# Hydrogen interstitials: defect formation energy, maximum atomic spin moment and maximum gap near the Fermi level

The table below lists the defect formation energy, maximum atomic spin moment and maximum gap near the Fermi level of 8 hydrogen interstitials. All values were calculated with PBEsol in GPAW 26.7.0.

<table>
<tr><th>crystal</th><th>crystal structure</th><th>defect</th><th>defect formation energy (eV)</th><th>max. spin moment of an atom (μB)</th><th>max. gap near the Fermi level (eV)</th></tr>
<tr><td>MgZnSe2</td><td>P3m1</td><td>H interstitial, cell of 37 atoms</td><td>1.867</td><td>0.159</td><td>0.77</td></tr>
<tr><td>Na3Cr3GeO8</td><td>P2/m</td><td>H interstitial, cell of 31 atoms</td><td>1.448</td><td>2.975</td><td>0.81</td></tr>
<tr><td>Al2PbS4</td><td>Cccm</td><td>H interstitial, cell of 29 atoms</td><td>1.760</td><td>0.109</td><td>1.73</td></tr>
<tr><td>ZnS</td><td>P4_2/mnm</td><td>H interstitial, cell of 33 atoms</td><td>2.034</td><td>0.203</td><td>1.28</td></tr>
<tr><td>SrTiO3</td><td>cubic perovskite</td><td>H interstitial, cell of 41 atoms</td><td>3.214</td><td>0.211</td><td>1.05</td></tr>
<tr><td>W3MoO12</td><td>P4</td><td>H interstitial, cell of 33 atoms</td><td>2.235</td><td>0.241</td><td>0.81</td></tr>
<tr><td>Y2TeO6</td><td>R-3</td><td>H interstitial, cell of 37 atoms</td><td>0.629</td><td>0.217</td><td>1.88</td></tr>
<tr><td>Si5GeN8</td><td>Pm</td><td>H interstitial, cell of 29 atoms</td><td>2.808</td><td>0.166</td><td>2.86</td></tr>
</table>

A clear link between defect formation energy and maximum atomic spin moment is not apparent in this set of crystals. The lowest defect formation energy in this set, 0.629 eV, belongs to the H interstitial in Y2TeO6, and the highest defect formation energy, 3.214 eV, belongs to the H interstitial in SrTiO3. The defect energies are given for neutral defects, with atoms exchanged with the pure elements.